This table holds calculated minimum direct gap, refractive index and static permittivity for 9 crystals that contain magnesium. The method was PBEsol, and the program was Quantum ESPRESSO.

| crystal | minimum direct gap (eV) | long-wavelength refractive index | static relative permittivity |
|---|---|---|---|
| MgO (Pm-3n) | 2.855 | 1.63 | 4.7 |
| MgZn3Se4 (I-42m) | 1.527 | 2.58 | 9.4 |
| MgSe (zinc blende) | 2.519 | 2.18 | 7.3 |
| Mg4TiSiO8 (F-43m) | 4.678 | 1.87 | 9.1 |
| Mg2ScSe3F (P-6m2) | 1.501 | 2.82 | 22.6 |
| CsKMgSe2 (P-4m2) | 1.797 | 2.14 | 8.7 |
| MgAlSe2I (P2/m) | 1.342 | 2.58 | 16.0 |
| MgSiN2 (Pna2_1) | 4.484 | 2.10 | 8.8 |
| MgTe (rock salt) | 2.233 | 3.02 | 23.2 |

A higher refractive index usually goes with a smaller minimum direct gap in this table. The trend fails for MgTe against MgAlSe2I. Refractive index: 3.02 and 2.58. Minimum direct gap: 2.233 eV and 1.342 eV. The minimum direct gap of MgTe is larger despite the higher refractive index. CsKMgSe2 and MgSiN2 have nearly the same refractive index, 2.14 and 2.10. Their minimum direct gap differs clearly: 1.797 eV against 4.484 eV.